For 16 antimony-doped crystals, the distance to the site's neighbours, maximum gap near the Fermi level and substitution energy were calculated with PBE, using VASP. The results are given in the following table.

```
crystal,crystal structure,defect,mean distance to neighbours (Å),max. gap near the Fermi level (eV),substitution energy (eV)
TiMnO3,R-3,"Sb-doped, cell of 40 atoms",2.15,0.45,6.279
MgPbSeS,R3m,"Sb-doped, cell of 28 atoms",2.92,0.56,2.328
Si,diamond,"Sb-doped, cell of 32 atoms",2.59,0.50,1.023
MgZnO2,P3m1,"Sb-doped, cell of 32 atoms",2.18,1.01,5.445
Ga3InP4,R3m,"Sb-doped, cell of 32 atoms",2.59,0.63,0.885
RbLaAl2As2,Pm,"Sb-doped, cell of 24 atoms",2.85,0.30,0.420
PbTe,rock salt,"Sb-doped, cell of 32 atoms",3.23,0.64,1.428
BaTiFe2O6,R3,"Sb-doped, cell of 40 atoms",2.05,0.75,4.991
Mg4SiGeO8,P3m1,"Sb-doped, cell of 28 atoms",2.36,1.54,5.448
Si5Sn,P2/m,"Sb-doped, cell of 24 atoms",2.66,0.20,0.419
Mg4Se3S,Pm-3m,"Sb-doped, cell of 32 atoms",2.91,1.07,3.453
S,P3_221,"Sb-doped, cell of 27 atoms",2.47,0.91,0.461
HfSiO4,I4_1/amd,"Sb-doped, cell of 36 atoms",2.26,2.68,8.216
GeSnTeS,R3m,"Sb-doped, cell of 28 atoms",2.66,0.39,1.236
SnS2,Fd-3m,"Sb-doped, cell of 24 atoms",2.66,0.36,0.894
Si3Ge5,P3m1,"Sb-doped, cell of 32 atoms",2.66,0.23,0.860
```

On the whole, the substitution energy increased with the maximum gap near the Fermi level, so that crystals with a larger maximum gap near the Fermi level mostly had a higher substitution energy. An exception to this tendency was Sb-doped S: its maximum gap near the Fermi level was larger than that of Sb-doped TiMnO3 (0.91 eV against 0.45 eV), yet its substitution energy was lower (0.461 eV against 6.279 eV). For the rest of the table the mean substitution energy was 1.219 eV, whereas for the 5 crystals that contain oxygen it was 6.076 eV.

The defect energies were calculated for neutral defects, with atoms exchanged against the pure elements.